Shown below are 9 crystals of space group P31m with their formation energy and band gap. All values were calculated with r2SCAN using the unnamed plane-wave code.

```
crystal	formation energy (eV/atom)	band gap (eV)
Al5InSb6	-0.26	1.2
GaIn5As3P3	-0.38	0.5
Ga6PN5	-0.51	1.8
Zn6As3BrCl2	-0.52	0.0
NbV5C3	-0.56	0.0
Sc3Al3In5BN12	-0.86	1.4
K3As5O9	-1.52	3.5
Rb3As5O9	-1.53	3.6
Cs3As5O9	-1.55	3.7
```

The series K3As5O9 3.5 eV, Rb3As5O9 3.6 eV, Cs3As5O9 3.7 eV differs only in one element, taken from successive rows of the same group. The band gap rises with each step. Crystals with a higher formation energy tend to have a smaller band gap. Al5InSb6 and Zn6As3BrCl2 go against this tendency. The formation energy of Al5InSb6 is higher (-0.26 eV/atom against -0.52 eV/atom), while its band gap is larger: 1.2 eV against 0.0 eV.